## Calculated maximum zone-centre phonon frequency without LO shift, effective electron mass, minimum optical phonon frequency and band gap for crystals of space group Pmm2

VASP 6.6.1 was used with PBE to calculate maximum zone-centre phonon frequency without LO shift, effective electron mass, minimum optical phonon frequency and band gap. The calculations cover 13 crystals of space group Pmm2. The table below gives the results.

| crystal | max. phonon at Γ, no LO shift (cm⁻¹) | electron mass (mₑ) | min. optical phonon at Γ (cm⁻¹) | band gap (eV) |
|---|---|---|---|---|
| Ca2TaBiO6 | 792.03 | 2.458 | −134.66 | 1.72 |
| NaLaZr2O6 | 736.40 | 0.999 | 51.14 | 3.50 |
| KLaZr2O6 | 720.76 | 0.824 | 46.38 | 3.29 |
| Sc5In3N8 | 584.65 | 0.341 | 100.09 | 0.95 |
| MgZn3O4 | 533.03 | 0.202 | 94.91 | 1.17 |
| Al3AsP2 | 439.25 | 0.308 | 76.00 | 1.30 |
| SrHgPCl | 338.00 | 0.302 | 34.01 | 0.44 |
| CaMgAsBr | 333.39 | 0.208 | 59.68 | 1.01 |
| MgPbSeS | 308.22 | 0.125 | 67.41 | 0.39 |
| MgZn3Se4 | 291.97 | 0.116 | 62.21 | 1.43 |
| Mg2Cd2TeSe3 | 274.35 | 0.128 | 35.65 | 1.01 |
| MgZn3Te4 | 259.70 | 0.101 | 46.16 | 1.28 |
| ZnCdTeSe | 172.89 | 0.059 | 45.60 | 0.46 |

Sorting by maximum zone-centre phonon frequency without LO shift gives a rough picture of the effective electron mass. Crystals with a higher maximum zone-centre phonon frequency without LO shift mostly also have a larger effective electron mass. Compare MgZn3O4 with SrHgPCl. The maximum zone-centre phonon frequency without LO shift is 533.03 cm⁻¹ for MgZn3O4 and 338.00 cm⁻¹ for SrHgPCl, so it is higher for MgZn3O4. The effective electron mass is 0.202 mₑ for MgZn3O4 and 0.302 mₑ for SrHgPCl, which is smaller for MgZn3O4. The band gaps here were calculated with PBE. Such band gaps are usually smaller than measured ones. In the phonon table, a negative frequency is the convention for an imaginary one. Any imaginary frequency indicates that this form of the structure is unstable.